This table gives the maximum atomic spin moment and gap between filled and empty levels of 8 point defects in crystals that contain nitrogen as calculated with HISS in the unnamed code. Before these calculations, the crystal structures had been relaxed with HSE06.

```
crystal  crystal structure                                     defect  max. spin moment of an atom (μB)  gap between filled and empty levels (eV)
GaN            zinc blende                 Ni-doped, cell of 32 atoms                             1.941                                     2.948
TaNO                  C2/m                 Ir-doped, cell of 36 atoms                             0.808                                     2.350
Si3N4                 P31c                 Mg-doped, cell of 28 atoms                             0.621                                     1.995
PdN2O6                   –         N vacancy, sheet, cell of 35 atoms                             0.353                                     3.998
Si2N2O              Cmc2_1                 Au-doped, cell of 40 atoms                             0.332                                     2.334
ZrZnN2                P3m1                 Ge-doped, cell of 36 atoms                             0.279                                     1.295
ZnN6                    C2  N vacancy (site 6 of 8), cell of 41 atoms                             0.220                                     3.294
MgSiN2              Pna2_1                                   3.12% Se                             0.093                                     2.542
```

No crystal here exceeds the N vacancy in PdN2O6 in gap between filled and empty levels, which reaches 3.998 eV, and none falls below Ge-doped ZrZnN2, which comes to 1.295 eV. The gap between filled and empty levels and the maximum atomic spin moment show no clear relation in this table.